We ran MACE-MPA-0 calculations in MACE on 17 crystals that contain palladium, and the table shows the resulting formation energy and volume per atom.

```
crystal        structure  formation energy (eV/atom)  volume per atom (Å³)
CoNi2Pd3            Amm2                      0.0848                 13.43
Ni3Pd4              R-3m                      0.0571                 13.67
In3Cu2Au4Pd3        P3m1                      0.0081                 20.15
FeNi2Pd           P4/mmm                     −0.0508                 12.48
Pd8Mo             I4/mmm                     −0.0882                 15.36
CuPdSn8             C222                     −0.1092                 24.64
In8AuPd             C222                     −0.1666                 25.07
NbPdSe             P2_13                     −0.1703                 18.84
PdSeS              P2_13                     −0.2203                 19.00
Cd3Pd         Cu3Au type                     −0.2259                 19.30
Fe4Ni3PdB8            Cm                     −0.2323                  8.24
PdIr3Si8            Cmmm                     −0.4327                 15.81
Pd2Pt2SiGe3           Pm                     −0.4998                 16.20
Pd6Si2Ge           P-62m                     −0.6179                 14.83
PdPtSi             P-62m                     −0.7058                 14.74
ThHf3Pd12          P-3m1                     −0.8631                 16.83
PrInPdO4            I4mm                     −1.8336                 13.65
```

Looking at the formation energy, the values span from −1.8336 eV/atom for PrInPdO4 to 0.0848 eV/atom for CoNi2Pd3. We could not find any clear connection between the volume per atom and the formation energy in these crystals. A similar volume per atom does not guarantee a similar formation energy, as CoNi2Pd3 and PrInPdO4 show. Their volume per atom values are 13.43 Å³ and 13.65 Å³, but their formation energy values are 0.0848 eV/atom and −1.8336 eV/atom.